### Crystals that contain zinc: calculated shear modulus and entropy at 298 K

Calculations with LDA in VASP 6.6.1 have given us the shear modulus and entropy at 298 K of 9 crystals that contain zinc, which are set out in the table below.

```
crystal	shear modulus (GPa)	entropy at 298 K (J/(K·mol of atoms))
ZnCdTe2 (P-4m2)	19	43.34
ZnTe (zinc blende)	26	40.02
MgZnTe2 (P-4m2)	17	39.44
ZnSe (wurtzite)	30	35.57
ZnSe (zinc blende)	31	35.30
Zn3BeSe4 (P-43m)	34	31.82
ZnBeSe2 (P-4m2)	41	28.29
ZnGeN2 (R-3m)	111	19.59
LiZnN (half-Heusler)	102	17.13
```

The highest shear modulus in the table belongs to ZnGeN2 (111 GPa), and the lowest to MgZnTe2 (17 GPa). There is a general tendency for the shear modulus to be lower where the entropy at 298 K is higher, even if not every crystal follows it. Against this trend, ZnCdTe2 combines a higher entropy at 298 K than MgZnTe2 (43.34 J/(K·mol of atoms) versus 39.44 J/(K·mol of atoms)) with a shear modulus that is higher (19 GPa versus 17 GPa).